Here we look at 11 films with (11-20) faces. Their minimum direct gap, surface energy and ionisation energy, as listed below, are results of calculations with PBEsol, performed in Quantum ESPRESSO.

```
crystal             crystal structure    film  minimum direct gap (eV)  surface energy (J/m²)  ionisation energy (eV)
MgZnCd2S4(11-20)                 P3m1  10.0 Å                     2.06                    0.4                     6.0
Cd5TeS4(11-20)                    R3m   8.4 Å                     1.39                    0.3                     5.7
CdHgTeSe(11-20)                  P3m1   4.5 Å                     1.74                    0.2                     5.5
AlGa3As3P(11-20)                  R3m   4.0 Å                     1.83                    0.6                     5.4
Al2Ga2InAs5(11-20)                R3m   8.1 Å                     1.35                    0.7                     5.1
InCuSeS(11-20)                   P3m1   6.0 Å                     0.74                    0.4                     5.1
AlBN2(11-20)                     P3m1  10.0 Å                     2.66                    1.1                     5.1
MgSiN2(11-20)                     R3m   6.2 Å                     1.72                    1.2                     5.0
Ga2InCuO4(11-20)                P-6m2   4.5 Å                     0.42                    1.2                     4.6
TiSiC2(11-20)                    P3m1   4.9 Å                     0.55                    2.2                     4.3
SrMg2Bi2(11-20)                 P-3m1   7.2 Å                     0.45                    0.6                     4.2
```

Among these crystals, the surface energy is highest for TiSiC2(11-20) and lowest for CdHgTeSe(11-20), with values of 2.2 J/m² and 0.2 J/m² respectively. The table suggests an inverse connection between ionisation energy and surface energy. Crystals with a higher ionisation energy usually show a lower surface energy.

The tendency does not hold for every pair. Compare MgSiN2(11-20) and SrMg2Bi2(11-20): MgSiN2(11-20) has the higher ionisation energy (5.0 eV against 4.2 eV), while its surface energy is higher (1.2 J/m² against 0.6 J/m²). Of the crystals in the table, 3 contain cadmium. Their mean surface energy is 0.3 J/m², whereas the remaining crystals have a mean of 1.0 J/m².